**Mean nearest-neighbour distance and elastic constant C13 of crystals that contain sulfur**

Below are 11 crystals that contain sulfur. For each one the table gives the mean nearest-neighbour distance and elastic constant C13, as calculated with PBEsol in VASP.

| crystal | mean nearest-neighbour distance (Å) | C13 (GPa) |
|---|---|---|
| SnPb2S3 (I4/mmm) | 2.8899 | 15.36 |
| NaLiS2 (P6_3/mmc) | 2.4232 | 15.45 |
| KLiS (P4/nmm) | 2.7271 | 20.32 |
| NaBiS2 (R-3m) | 2.8409 | 26.43 |
| Cd3Te2S (P3m1) | 2.6670 | 31.99 |
| Li5AgSO2 (P4/mmm) | 2.0136 | 41.93 |
| Zn3BeSeS3 (P3m1) | 2.2766 | 44.69 |
| CdS (wurtzite) | 2.5247 | 45.39 |
| CdHg2S3 (I-4m2) | 2.5383 | 54.72 |
| MgCdSnS3 (P3m1) | 2.6936 | 55.42 |
| CdS (NiAs type) | 2.7185 | 60.07 |

Of all entries, SnPb2S3 has the largest mean nearest-neighbour distance at 2.8899 Å, and Li5AgSO2 has the smallest mean nearest-neighbour distance at 2.0136 Å. For these crystals, elastic constant C13 and mean nearest-neighbour distance do not follow each other in any clear way.